All entries in the table come from MACE-MPA-0 calculations in MACE 0.3.16 and give the Poisson's ratio and shear modulus of 15 crystals that contain phosphorus.

```
crystal,Poisson's ratio,shear modulus (GPa)
Al4As3P (Pm),0.323,34.7
VMnP2 (P-3m1),0.235,99.5
AlSbP2 (Cm),0.310,17.3
In3AsP2 (P3m1),0.322,25.5
Ga3InSbAs2P (Pm),0.290,25.7
AlB3P4 (P-43m),0.289,54.6
Al3As2PO12 (C2),0.114,28.0
Ga3InSbAs2P (Pmm2),0.288,28.6
Hg3P2 (Ia-3),0.400,7.4
AlIn2As2P (Imm2),0.316,28.1
Cs4Si2As3P (Cm),0.337,8.4
Ga4B2SbAsP4 (C222),0.313,30.3
Ba3ZnP2O (P4/mmm),0.323,13.3
AlIn2P3 (I-4m2),0.306,35.2
MgSnAsP (R3m),0.367,13.8
```

A higher Poisson's ratio mostly goes with a lower shear modulus, though not in every case. Al4As3P runs against this trend: its Poisson's ratio is higher than that of Ga3InSbAs2P (Pm) (0.323 against 0.290), yet its shear modulus is higher (34.7 GPa against 25.7 GPa). Values of shear modulus range from 7.4 GPa for Hg3P2 to 99.5 GPa for VMnP2.